Calculated minimum direct gap, ionisation energy and surface energy of films that contain phosphorus

This exercise uses 14 films that contain phosphorus. Their minimum direct gap, ionisation energy and surface energy come from calculations with PBEsol in Quantum ESPRESSO 7.5.

```
crystal            crystal structure    film  minimum direct gap (eV)  ionisation energy (eV)  surface energy (J/m²)
Cd2P3I(001)                     C2/c   3.7 Å                      1.4                    4.92                  0.426
In5As3P2(11-20)                  R3m   6.4 Å                      0.7                    5.02                  0.628
GaInP2(11-20)                    R3m   7.9 Å                      1.0                    5.06                  0.725
Ga3AsP2(010)                      Cm  17.5 Å                      1.2                    5.12                  0.773
Al2SbP(11-20)                   P3m1   8.2 Å                      1.2                    5.14                  0.548
AlBPN(11-20)                     R3m   6.3 Å                      1.6                    5.27                  1.634
In5SbP4(11-20)                   R3m   4.2 Å                      1.8                    5.27                  0.475
Ga2In3P5(100)                  I-4m2   4.0 Å                      1.3                    5.31                  0.604
AlGaIn3P5(11-20)                 R3m   8.1 Å                      1.6                    5.40                  0.713
Al2In2As3P(010)                   Cm   4.1 Å                      1.9                    5.45                  0.576
AlGa4P5(11-20)                   R3m   7.7 Å                      1.6                    5.45                  0.894
Al4GaAs2P3(11-20)                R3m   7.9 Å                      1.4                    5.49                  0.874
Al3As2P(11-20)                  P3m1   4.0 Å                      2.1                    5.77                  0.703
NaPF6(001)                     Fm-3m   7.8 Å                      7.2                    9.54                  0.090
```

Of all the crystals, NaPF6(001) has the highest ionisation energy. It is 9.54 eV. At the other end stands Cd2P3I(001), with 4.92 eV. The ionisation energy and the minimum direct gap mostly rise together. A crystal with a higher ionisation energy usually has a larger minimum direct gap. Al4GaAs2P3(11-20) has a higher ionisation energy than In5SbP4(11-20) (5.49 eV against 5.27 eV). Yet its minimum direct gap is smaller: 1.4 eV against 1.8 eV.